Crystals that contain ruthenium, with computed net spin moments per atom

Calculations with r2SCAN in VASP 6.6.1 were carried out for 10 crystals that contain ruthenium, and the resulting net spin moments per atom are tabulated below. The crystal structures had been relaxed with PBE+U before these calculations were made. The mean atomic mass is not a result of the calculations but follows directly from the chemical formula.

| crystal | structure | mean atomic mass (u) | net moment per atom (μB) |
|---|---|---|---|
| Ba5Fe2RuO10 | I4/mmm | 59 | 0.124 |
| Ba3MnRu2O9 | P6_3/mmc | 54 | 0.000 |
| Ba2MnRuO6 | C2/m | 53 | 0.100 |
| CrCoRuO4 | Imma | 39 | 0.057 |
| Ca2VRuO6 | P2_1/c | 33 | 0.207 |
| Ca3MnRuO7 | I4mm | 32 | 0.385 |
| Ca4MnRuO8 | P4/mmm | 32 | 0.322 |
| Mg2MnRuO6 | P2_1/c | 30 | 0.100 |
| Li3Co2RuO6 | C2/m | 28 | 0.000 |
| FeRuP6O18 | P-1 | 24 | 0.152 |

The 3 crystals that contain calcium have a mean net spin moment per atom of 0.305 μB, whereas the mean for the others is 0.076 μB. For the crystals listed here, the net spin moment per atom cannot be predicted from the mean atomic mass in any clear way.